**Effective electron mass and minimum direct gap, crystals of three elements**

Calculated effective electron mass and minimum direct gap of 18 crystals of three elements. Method PBEsol+D3, program GPAW. Prior structure relaxation: PBEsol. Mean atomic mass follows from the formula, not from the calculations.

<table>
<tr><th>crystal</th><th>structure</th><th>electron mass (mₑ)</th><th>minimum direct gap (eV)</th><th>mean atomic mass (u)</th></tr>
<tr><td>NaGaSe2</td><td>I-42d</td><td>0.20</td><td>1.77</td><td>62.66</td></tr>
<tr><td>In2SeS</td><td>Pmn2_1</td><td>0.22</td><td>1.26</td><td>85.17</td></tr>
<tr><td>Mg4TeO7</td><td>F-43m</td><td>0.29</td><td>0.73</td><td>28.07</td></tr>
<tr><td>Al7GaN8</td><td>Cm</td><td>0.29</td><td>3.80</td><td>23.17</td></tr>
<tr><td>Al4As3P</td><td>Amm2</td><td>0.29</td><td>1.32</td><td>45.46</td></tr>
<tr><td>CaMg2Sb2</td><td>P-3m1</td><td>0.30</td><td>1.38</td><td>66.44</td></tr>
<tr><td>Al7InN8</td><td>Cm</td><td>0.30</td><td>2.60</td><td>25.98</td></tr>
<tr><td>Mg2ZnO3</td><td>P-3m1</td><td>0.31</td><td>3.15</td><td>27.00</td></tr>
<tr><td>SiGeO4</td><td>P2_12_12</td><td>0.33</td><td>3.31</td><td>27.45</td></tr>
<tr><td>Sn4Se3S5</td><td>Cm</td><td>0.36</td><td>0.45</td><td>72.67</td></tr>
<tr><td>Al2GaN3</td><td>P3m1</td><td>0.37</td><td>3.05</td><td>27.62</td></tr>
<tr><td>Mg2GeO4</td><td>P-3m1</td><td>0.37</td><td>3.47</td><td>26.46</td></tr>
<tr><td>SiGe5N8</td><td>R-3m</td><td>0.39</td><td>2.13</td><td>35.95</td></tr>
<tr><td>MgGeN2</td><td>R-3m</td><td>0.39</td><td>2.84</td><td>31.24</td></tr>
<tr><td>CdSe4S</td><td>Pmn2_1</td><td>0.52</td><td>0.66</td><td>76.73</td></tr>
<tr><td>TeH2O3</td><td>P1</td><td>0.84</td><td>3.49</td><td>29.60</td></tr>
<tr><td>Ba2ZnN2</td><td>I4/mmm</td><td>0.85</td><td>0.42</td><td>73.61</td></tr>
<tr><td>CaSi6N8</td><td>Imm2</td><td>1.44</td><td>3.49</td><td>21.38</td></tr>
</table>

In this table, minimum direct gap does not follow effective electron mass in any clear way. 3 crystals contain silicon. Their mean effective electron mass is 0.72 mₑ, that of the others 0.39 mₑ.